### Table: band gap and interlayer binding energy, sheets that contain tellurium

Below are 11 sheets that contain tellurium with their band gap and interlayer binding energy. All values were calculated in VASP at the PBE+D3(BJ) level.

| crystal | form | band gap (eV) | binding energy of the two layers (J/m²) |
|---|---|---|---|
| InTe | parallel, Te over In | 0.945 | 0.3015 |
| WTeSe | parallel, Te over a hollow | 0.939 | 0.5830 |
| MoTeSe | parallel, Te over Se | 0.777 | 0.3611 |
| Sc2Te2Se | parallel, Te over Sc | 0.440 | 0.3547 |
| Sb2Te2Se | parallel, Te over Sb | 0.393 | 0.3736 |
| ScSbTe2Se | turned 180°, Se over Sc | 0.257 | 0.3697 |
| TiTe2 | parallel, Te over Te | 0.000 | 0.3499 |
| SiTe2 | turned 180°, Te over Te | 0.000 | 0.2625 |
| SnTeSe | turned 180°, Te over Te | 0.000 | 0.4322 |
| GaSbTeSe2 | parallel, Se over Te | 0.000 | 0.3028 |
| NbTeSe | parallel, Se over a hollow | 0.000 | 0.6048 |

For InTe and WTeSe the band gap is almost equal (0.945 eV, 0.939 eV), while the interlayer binding energy is 0.3015 J/m² for the first and 0.5830 J/m² for the second. The interlayer binding energy does not follow the band gap in any obvious way across these crystals.